Crystals that contain oxygen: maximum zone-centre phonon frequency without LO shift and effective electron mass

The maximum zone-centre phonon frequency without LO shift and effective electron mass in this table came from PBE+D3 calculations run in CP2K, one for each of the 8 crystals that contain oxygen.

```
crystal           max. phonon at Γ, no LO shift (cm⁻¹)  electron mass (mₑ)
Ba2SbPO6 (Fm-3m)                                   656               0.364
Ge2CO2 (I-4m2)                                     765               0.280
Ba2O3 (I4_1md)                                     845               1.431
LuGa3O6 (Cm)                                       710               0.258
CuBiO2 (P3m1)                                      384               0.535
LuBiO3 (P3m1)                                      470               0.335
AlGaIn2O6 (R3)                                     641               0.211
SnPbO2 (P4mm)                                      429               0.277
```

The effective electron masses and maximum zone-centre phonon frequencies without LO shift in the table did not line up in any clear way. With almost equal effective electron masses (0.280 mₑ for Ge2CO2, 0.277 mₑ for SnPbO2), the two still differed clearly in maximum zone-centre phonon frequency without LO shift, 765 cm⁻¹ against 429 cm⁻¹. Of all the crystals, Ba2O3 had the highest maximum zone-centre phonon frequency without LO shift, 845 cm⁻¹, and CuBiO2 had the lowest maximum zone-centre phonon frequency without LO shift, 384 cm⁻¹.